Crystals that contain hafnium: calculated longitudinal speed of sound and shear modulus

Using PET-OMat-S calculations run in UPET 0.3.1, the longitudinal speed of sound and shear modulus were determined for 7 crystals that contain hafnium. The results are shown below.

| crystal | longitudinal speed of sound (km/s) | shear modulus (GPa) |
|---|---|---|
| HfTa3C4 (P4/mmm) | 6.24 | 187 |
| Hf2TaC3 (Immm) | 6.18 | 186 |
| HfTiN2 (P2/m) | 6.72 | 142 |
| Zr3HfN4 (R-3m) | 6.87 | 131 |
| Hf4TiB5 (Immm) | 5.09 | 68 |
| HfWO5 (Pmc2_1) | 3.82 | 30 |
| HfVSi (half-Heusler) | 3.63 | 14 |

In these crystals, a higher longitudinal speed of sound generally goes along with a higher shear modulus. Comparing Zr3HfN4 with HfTa3C4 shows a departure from the tendency: Zr3HfN4 has the higher longitudinal speed of sound (6.87 km/s versus 6.24 km/s) but the lower shear modulus (131 GPa versus 187 GPa). The longitudinal speed of sound ranges from 3.63 km/s for HfVSi to 6.87 km/s for Zr3HfN4.